Values of minimum direct gap, density and lattice parameter a obtained for crystals of space group I-4 that contain selenium

For 10 crystals of space group I-4 that contain selenium, the minimum direct gap, density and lattice parameter a were calculated with LDA using VASP 6.6.1, and the results are given in the following table. The mean atomic mass given in the table was not a result of the calculations but followed from the chemical formula.

```
crystal     minimum direct gap (eV)  mean atomic mass (u)  density (g/cm³)   a (Å)
BeSeO4                         4.60                    25            3.394  4.5995
ZnAlGaSe4                      1.88                    68            4.961  5.4454
HfZnCu2Se4                     1.35                    86            6.554  5.5664
HfHg2Se4                       1.35                   128            7.906  5.7243
TiHg2Se4                       1.03                   109            7.117  5.6553
YInAg2Se4                      0.98                    92            5.576  5.9626
ZnAg2SiSe4                     0.75                    78            5.688  5.8053
ZnCu2SiSe4                     0.71                    67            5.502  5.4696
AlInCu2Se4                     0.31                    73            5.500  5.6093
Hg2GeSe4                       0.24                   113            7.438  5.6333
```

The mean atomic mass and the lattice parameter a generally rose together: a higher mean atomic mass mostly went with a larger lattice parameter a. Compared with ZnAg2SiSe4, Hg2GeSe4 had a higher mean atomic mass, 113 u against 78 u, and yet a smaller lattice parameter a, 5.6333 Å against 5.8053 Å, contrary to the tendency. The largest lattice parameter a in the table was that of YInAg2Se4 (5.9626 Å), and the smallest was that of BeSeO4 (4.5995 Å).